Using VASP at the PBE level, we obtained the volume per atom and lattice parameter c of 6 crystals of space group P6_3/mcm that contain nitrogen, as listed below.

| crystal | volume per atom (Å³) | c (Å) |
|---|---|---|
| Ba6GaN5 | 25.1 | 13.8858 |
| Sr6GaN5 | 21.3 | 13.0938 |
| Ca6GaN5 | 17.7 | 12.2283 |
| W5N6 | 10.7 | 11.2323 |
| Ta5N6 | 11.2 | 10.4509 |
| Nb5N6 | 11.2 | 10.4042 |

Among the crystals listed, the largest lattice parameter c is found for Ba6GaN5, at 13.8858 Å, while Nb5N6 has the smallest, at 10.4042 Å. With few exceptions, the volume per atom is larger where the lattice parameter c is larger. For W5N6 and Nb5N6, the trend does not hold: the lattice parameter c is 11.2323 Å for W5N6 and 10.4042 Å for Nb5N6, whereas the volume per atom is 10.7 Å³ and 11.2 Å³, respectively, so the volume per atom of W5N6 is smaller.